**Crystals of space group R-3m: mean nearest-neighbour distance and maximum atomic spin moment**

Here is what I got for 10 crystals of space group R-3m. The table lists their mean nearest-neighbour distance and maximum atomic spin moment, all calculated with PBE in VASP.

```
crystal     mean nearest-neighbour distance (Å)  max. spin moment of an atom (μB)
Li2NbFe3O8                                1.999                               3.8
Fe3Co2O5                                  2.126                               3.7
LaNdH6                                    2.338                               2.9
FeNi6Pt                                   2.498                               2.9
NaCrO2                                    2.120                               2.8
Fe5Ni                                     2.370                               2.8
LiErSe2                                   2.843                               2.7
Zr2VZn3                                   2.750                               1.3
KTiS2                                     2.666                               0.8
Ni3Ru                                     2.516                               0.5
```

I see a tendency for a larger maximum atomic spin moment to come with a smaller mean nearest-neighbour distance, with a few entries that don't follow it. It doesn't hold for every pair. For LiErSe2 I get a maximum atomic spin moment of 2.7 μB and a mean nearest-neighbour distance of 2.843 Å, for Ni3Ru a maximum atomic spin moment of 0.5 μB and a mean nearest-neighbour distance of 2.516 Å, so LiErSe2 has the larger maximum atomic spin moment but its mean nearest-neighbour distance is larger.

LaNdH6 and NaCrO2 break the trend as well. LaNdH6 has the larger maximum atomic spin moment of the two (2.9 μB vs. 2.8 μB), but its mean nearest-neighbour distance of 2.338 Å is larger than the 2.120 Å I get for NaCrO2. I get the largest mean nearest-neighbour distance for LiErSe2, 2.843 Å, and the smallest mean nearest-neighbour distance for Li2NbFe3O8, 1.999 Å.